The table gives calculated band gaps for 11 crystals of space group Cmmm. The calculations were done in VASP at the LAK level. All crystal structures come from an earlier relaxation with PBEsol. We did not need any calculation for the mean atomic mass, because it comes straight from the formula.

| crystal | band gap (eV) | mean atomic mass (u) |
|---|---|---|
| MnFe2Ni9 | 0.00 | 57.9 |
| Mg5ZnO6 | 3.82 | 23.6 |
| Mg3ZnO4 | 4.44 | 25.3 |
| AgIr | 0.00 | 150.0 |
| AgW | 0.00 | 145.9 |
| HfVO4 | 0.42 | 48.9 |
| CoCu3 | 0.00 | 62.4 |
| ZrTi2Pb3O9 | 2.69 | 63.5 |
| TaAsSe4 | 0.00 | 95.3 |
| ZnCd3Se4 | 0.38 | 89.8 |
| ZrSiO4 | 2.15 | 30.6 |

For the 5 crystals in the table that contain oxygen, the mean band gap comes to 2.70 eV. For all the others it is 0.06 eV. When we compare the band gap with the mean atomic mass, we see that a larger band gap usually comes with a lower mean atomic mass. One case that goes against this is ZnCd3Se4 compared with MnFe2Ni9. With a band gap of 0.38 eV against 0.00 eV, ZnCd3Se4 has the larger band gap, but its mean atomic mass of 89.8 u is higher than the 57.9 u of MnFe2Ni9. The same thing happens with ZrTi2Pb3O9 and HfVO4. Even though ZrTi2Pb3O9 has the larger band gap, at 2.69 eV versus 0.42 eV, its mean atomic mass is higher: 63.5 u for ZrTi2Pb3O9 and 48.9 u for HfVO4.